In the table that follows, 10 crystals of space group P4/mmm are listed together with their minimum direct gaps, as calculated with revPBE in SIESTA 5.4.2. All calculations were performed on structures that had been relaxed with PBEsol beforehand. No calculation enters the mean atomic mass, which is fixed by the formula of each crystal.

```
crystal    mean atomic mass (u)  minimum direct gap (eV)
Ba2HfPbO6                    76                    0.678
Ba2ZrPbO6                    67                    0.732
Sr2HfPbO6                    66                    1.202
BaCaHf2O6                    63                    3.980
Ba2TiPbO6                    63                    1.118
Ba2ScTaO6                    60                    1.262
Ti2SnPbO6                    52                    1.265
BaSrTi2O6                    42                    2.089
CaTi2SnO6                    35                    1.694
MgSc2GeO6                    28                    1.930
```

Of all entries, the minimum direct gap of BaCaHf2O6 is the largest, with 3.980 eV. The minimum direct gap of Ba2HfPbO6 is the smallest, with 0.678 eV. The minimum direct gap and the mean atomic mass are broadly related in the opposite sense, a larger minimum direct gap usually going with a lower mean atomic mass. An exception is provided by BaCaHf2O6 and CaTi2SnO6. The minimum direct gap is larger for BaCaHf2O6, at 3.980 eV compared with 1.694 eV, yet the mean atomic mass of BaCaHf2O6 is higher, at 63 u compared with 35 u. In the series Ba2TiPbO6 1.118 eV, Ba2ZrPbO6 0.732 eV, Ba2HfPbO6 0.678 eV, in which a single element is replaced by the next one down its group, the minimum direct gap falls at each step. The mean minimum direct gap is 0.999 eV among the 5 crystals that contain lead and 2.191 eV among the remaining ones.